### Elastic constant C44, volume per atom, Young's modulus and elastic constant C11 calculated for crystals that contain tellurium

The table gives the elastic constant C44, volume per atom, Young's modulus and elastic constant C11 calculated for 15 crystals that contain tellurium. The calculations were performed with CP2K 2026.2 at the LDA level.

| crystal | structure | C44 (GPa) | volume per atom (Å³) | Young's modulus (GPa) | C11 (GPa) |
|---|---|---|---|---|---|
| Ga2TeSe | R3m | 9.28 | 26.329 | 45 | 89 |
| InGeTe3 | P-31m | 9.67 | 30.369 | 40 | 78 |
| YTe | rock salt | 9.53 | 27.384 | 75 | 194 |
| AlSbTe2Se | R3m | 13.82 | 26.695 | 47 | 81 |
| CdTe | R3m | 12.66 | 33.567 | 40 | 66 |
| GaTe | P-6m2 | 10.48 | 29.237 | 43 | 80 |
| InSbTe2Se | R3m | 14.51 | 28.350 | 46 | 84 |
| Sb2Te2Se | R3m | 40.81 | 29.221 | 71 | 92 |
| SnPb2Te2S | P-3m1 | 52.76 | 28.870 | 82 | 96 |
| PTeI | P3m1 | 14.50 | 28.396 | 50 | 88 |
| ZrSiTe | P4/nmm | 57.23 | 20.479 | 118 | 207 |
| Ge4Te3Se | R3m | 43.38 | 25.081 | 79 | 107 |
| Sb2Te3 | R-3m | 37.21 | 31.365 | 66 | 85 |
| GaTe | P6_3/mmc | 9.45 | 29.347 | 43 | 81 |
| ZnCdTe2 | P3m1 | 15.97 | 30.356 | 51 | 74 |

A higher elastic constant C44 is generally accompanied by a higher Young's modulus, although the trend is not strict. A deviation is observed for InSbTe2Se compared with YTe. Its elastic constant C44 is higher (14.51 GPa against 9.53 GPa), but its Young's modulus (46 GPa) is lower than that of YTe (75 GPa).